# Computed density of states near the Fermi level and maximum shift of a host atom for point defects in crystals that contain indium

The table below lists the density of states near the Fermi level and maximum shift of a host atom of 12 point defects in crystals that contain indium. I calculated all values with r2SCAN in the unnamed plane-wave code.

| crystal | crystal structure | defect | DOS within 0.4 eV of the Fermi level (states/eV per atom) | max. shift of a host atom (Å) |
|---|---|---|---|---|
| In4CuAg | I422 | Cu vacancy, cell of 23 atoms | 0.40 | 0.111 |
| In6Sb2As3P | P3m1 | As interstitial, cell of 37 atoms | 0.35 | 0.747 |
| RbIn2Au4 | I4/mcm | Au-on-In antisite, cell of 28 atoms | 0.29 | 0.070 |
| Sc3InO | Pm-3m | In vacancy, cell of 34 atoms | 0.70 | 0.027 |
| Zr3InN2 | P6_3/mmc | Zr vacancy (3-fold site), cell of 35 atoms | 0.39 | 0.121 |
| GaInBAs3 | P3m1 | Ga-on-In antisite, cell of 24 atoms | 0.04 | 0.202 |
| Ac3In | P6_3/mmc | Ac vacancy, cell of 23 atoms | 1.07 | 0.443 |
| MnInCu4 | P6_3mc | In-on-Cu antisite (site 2 of 2), cell of 36 atoms | 0.26 | 0.122 |
| InCu3O2 | R-3m | In vacancy, cell of 23 atoms | 0.17 | 0.066 |
| LaInO | P4/nmm | In-on-La antisite, cell of 24 atoms | 0.36 | 0.585 |
| In3Cu8Sn | R3m | Cu vacancy (site 1 of 4), cell of 35 atoms | 0.23 | 0.057 |
| Nb15In | Pm-3m | In-on-Nb antisite (site 2 of 4), cell of 32 atoms | 0.98 | 0.134 |

I find the largest maximum shift of a host atom for the As interstitial in In6Sb2As3P (0.747 Å) and the smallest for the In vacancy in Sc3InO (0.027 Å). The density of states near the Fermi level and the maximum shift of a host atom do not appear to be related in any clear way here.